**Values of ionisation energy, electron affinity and band gap across sheets that contain phosphorus**

We report the calculated ionisation energy, electron affinity and band gap of 7 sheets that contain phosphorus. All values come from HSE06@PBE runs in GPAW 26.7.0. The crystal structures were relaxed beforehand with rev-vdW-DF2.

| crystal | form | ionisation energy (eV) | electron affinity (eV) | band gap (eV) |
|---|---|---|---|---|
| PtSnP2Se6 | single layer | 5.873 | 4.29 | 1.583 |
| GeSnPCl | single layer | 5.813 | 4.26 | 1.551 |
| CdPTe3 | 2 layers | 5.443 | 4.21 | 1.236 |
| Ge2PBr | 2 layers | 5.723 | 4.10 | 1.626 |
| BP | single layer | 5.358 | 3.98 | 1.376 |
| GeSnPI | single layer | 5.422 | 3.90 | 1.517 |
| CdSnP2S6 | 3 layers | 5.966 | 3.72 | 2.250 |

At the extremes of band gap lie CdSnP2S6, with 2.250 eV, and CdPTe3, with 1.236 eV. A larger band gap mostly goes with a higher ionisation energy. Ge2PBr departs from this trend: its band gap of 1.626 eV exceeds the 1.583 eV of PtSnP2Se6, yet its ionisation energy of 5.723 eV is lower than the 5.873 eV of PtSnP2Se6. Averaged over the 4 crystals that contain tin, the band gap is 1.725 eV. The remaining crystals average 1.413 eV.